**Computed mean nearest-neighbour distance, degree of spin polarisation near the Fermi level, maximum atomic spin moment and density for crystals that contain manganese**

Listed below are the mean nearest-neighbour distance, degree of spin polarisation near the Fermi level, maximum atomic spin moment and density of 14 crystals that contain manganese. All values were calculated with PBEsol in GPAW.

| crystal | structure | mean nearest-neighbour distance (Å) | degree of spin polarisation (%) | max. spin moment of an atom (μB) | density (g/cm³) |
|---|---|---|---|---|---|
| MnAg2Si | Heusler | 2.72 | 26.91 | 3.7 | 8.02 |
| MnCoPt6 | P4/mmm | 2.72 | 23.00 | 3.6 | 18.56 |
| MnFePt6 | Fm-3m | 2.74 | 2.25 | 3.6 | 18.36 |
| HfMnSi2Pb2 | C2/m | 2.70 | 30.27 | 3.5 | 9.73 |
| MnAlNi2 | Heusler | 2.48 | 32.81 | 3.2 | 7.07 |
| MnIrSb | half-Heusler | 2.61 | 73.59 | 3.1 | 11.21 |
| MnAl2Fe | P4/mmm | 2.48 | 61.22 | 2.1 | 5.64 |
| Mn3Fe3Pb2 | P-6m2 | 2.50 | 26.36 | 2.0 | 11.03 |
| TiMn2Sn | Ama2 | 2.50 | 2.17 | 1.7 | 7.92 |
| Mn6GePb | P-6m2 | 2.50 | 28.67 | 1.6 | 9.86 |
| MnMo | Cmmm | 2.55 | 40.36 | 1.5 | 9.47 |
| Mn3GaC | Pm-3m | 2.04 | 36.64 | 1.3 | 7.63 |
| MnInH3 | R3m | 1.84 | 0.33 | 1.1 | 7.17 |
| Mn3AlN | Pm-3m | 2.02 | 25.83 | 0.9 | 6.56 |

Of all entries, MnCoPt6 has the highest density and MnAl2Fe the lowest density, with 18.56 g/cm³ and 5.64 g/cm³. Where the density is higher, the mean nearest-neighbour distance is mostly larger as well. Against this tendency, Mn3Fe3Pb2 has a higher density than MnAg2Si (11.03 g/cm³ and 8.02 g/cm³) and still a smaller mean nearest-neighbour distance (2.50 Å and 2.72 Å). The density of MnAlNi2 (7.07 g/cm³) is close to that of MnInH3 (7.17 g/cm³), whereas their mean nearest-neighbour distance differs clearly, at 2.48 Å and 1.84 Å. For the 3 crystals that contain aluminium, the mean density is 6.42 g/cm³, compared with 10.81 g/cm³ for the rest.